# Calculated formation energy, density and volume per atom of crystals of space group R-3m that contain silver

This table collects calculated formation energy, density and volume per atom for 12 crystals of space group R-3m that contain silver, obtained with PBE in the unnamed plane-wave code. The mean atomic mass column is derived from the formula, not from the calculations.

```
crystal	formation energy (eV/atom)	density (g/cm³)	mean atomic mass (u)	volume per atom (Å³)
AgHF2	-1.296	4.07	36.7	14.993
Al4CoAg	-0.185	4.46	45.8	17.054
LiAgF2	-1.954	5.02	38.2	12.625
AlAgTe2	-0.212	6.46	97.5	25.048
Al4NiAg3	-0.083	6.47	61.3	15.723
CuAg3O2	-0.185	6.74	69.9	17.210
LiIn2Ag2	-0.135	7.42	90.5	20.253
AlCoAg2	0.215	7.99	75.4	15.664
CdAg4Sb2	0.069	8.39	112.5	22.251
Cu3Ag3Sn2	0.079	9.08	94.0	17.189
AgAuPdSn	-0.172	11.94	132.5	18.432
Ag3Au3Sn2	-0.041	12.05	144.0	19.839
```

The formation energy and the density tend to rise together across the table. The tendency does not hold for AlCoAg2 and AgAuPdSn. Although AlCoAg2 has a higher formation energy, 0.215 eV/atom against -0.172 eV/atom, its density of 7.99 g/cm³ is lower than the 11.94 g/cm³ of AgAuPdSn. Another exception concerns Cu3Ag3Sn2 and Ag3Au3Sn2. The formation energy of Cu3Ag3Sn2 is higher (0.079 eV/atom against -0.041 eV/atom), but its density is lower (9.08 g/cm³ against 12.05 g/cm³ for Ag3Au3Sn2).